Below are 15 lead-doped crystals with their change in volume per atom and distance to the site's neighbours, all computed at the GFN1-xTB level using tblite.

```
crystal    crystal structure                      defect  change in volume (%)  mean distance to neighbours (Å)
AlGaInAs3               P3m1  Pb-doped, cell of 24 atoms                   1.5                             2.76
GaAs             zinc blende  Pb-doped, cell of 32 atoms                   2.4                             2.81
GaB4P2N3                 R3m  Pb-doped, cell of 40 atoms                   3.1                             2.19
Ti2CN                   R-3m  Pb-doped, cell of 28 atoms                   2.3                             2.35
Si4Ge3Sn                P3m1  Pb-doped, cell of 32 atoms                   0.6                             2.66
In6SbAsP4               C222  Pb-doped, cell of 24 atoms                   1.5                             2.72
Ga3In2As5                R3m  Pb-doped, cell of 30 atoms                   1.8                             2.74
TiS                  WC type  Pb-doped, cell of 36 atoms                   3.6                             2.78
AlInP2                    Cm  Pb-doped, cell of 32 atoms                   2.3                             2.65
Ga3InAs4               P-43m  Pb-doped, cell of 32 atoms                   2.1                             2.76
InP                rock salt  Pb-doped, cell of 32 atoms                   0.7                             2.74
Ga3AlAs4                  Cm  Pb-doped, cell of 32 atoms                   1.7                             2.80
Ti5C2N3                 C2/m  Pb-doped, cell of 30 atoms                   1.3                             2.25
GaInAsP                 P3m1  Pb-doped, cell of 32 atoms                   1.6                             2.69
GaAlAs2                   Cm  Pb-doped, cell of 24 atoms                   2.8                             2.80
```

The largest change in volume per atom in the table belongs to Pb-doped TiS (3.6 %), the smallest to Pb-doped Si4Ge3Sn (0.6 %). Within this set, change in volume per atom and distance to the site's neighbours appear unrelated.